## Band gaps for a set of crystals that contain selenium

For 10 crystals that contain selenium, the band gaps below were computed with PBEsol using VASP. The geometries come from an earlier relaxation with PBE. The mean atomic mass follows directly from the formula.

```
crystal           band gap (eV)  mean atomic mass (u)
Pb6SeS5 (P2/m)            0.333                 123.5
GeSnSe4 (Cmmm)            0.000                  84.5
GaInSe3 (R-3)             0.000                  84.3
Ga2TeSe (P4/mbm)          0.272                  86.5
Cu3SeS2 (P3m1)            0.000                  55.6
Sn4Te2SeS (P2/m)          0.000                 105.1
Ga2TeSe (Fmmm)            0.000                  86.5
Zr3TiSe8 (Amm2)           0.478                  79.4
MgCdSe2 (P3m1)            1.193                  73.7
CuAsSe2 (R3m)             0.284                  74.1
```

MgCdSe2 and CuAsSe2 almost match in mean atomic mass (73.7 u against 74.1 u). Their band gaps, 1.193 eV and 0.284 eV, do not. These data show no clear trend of band gap with mean atomic mass.